**Computed minimum direct gap and ionisation energy of selected films that contain oxygen**

This table contains calculated values of minimum direct gap and ionisation energy for 13 films that contain oxygen. All calculations were done in GPAW using HSE06@PBE. The crystal structures had been relaxed with PBE before these calculations.

```
crystal	crystal structure	film	minimum direct gap (eV)	ionisation energy (eV)
NaNO2(010)	Imm2	5.5 Å	4.539	7.7
LiTaO3(11-20)	R-3	10.5 Å	5.980	8.2
GeO2(0001)	P3_121	11.5 Å	5.367	9.7
Rb2O(10-11)	R-3m	18.2 Å	1.584	2.9
AlGaO3(0001)	R-3	17.9 Å	5.297	7.9
ZrSiO4(100)	I-4m2	5.6 Å	5.206	7.1
MgBe3O4(010)	Cm	4.3 Å	5.302	7.1
LaLuO3(11-20)	–	8 Å, La at the surface	4.647	5.5
ZrGeO4(010)	Cmmm	16.9 Å	2.794	8.5
Si2N2O(110)	Cmc2_1	18.9 Å	5.391	7.7
GeSnO4(010)	P2_1/c	7.0 Å	3.236	9.4
TeO2(010)	P2_12_12_1	10.2 Å	4.250	6.7
SiGeN2O(100)	P2_1	19.3 Å	4.410	7.8
```

The minimum direct gap is largest for LiTaO3(11-20) (5.980 eV) and smallest for Rb2O(10-11) (1.584 eV). No clear relation between the ionisation energy and the minimum direct gap can be seen in this table.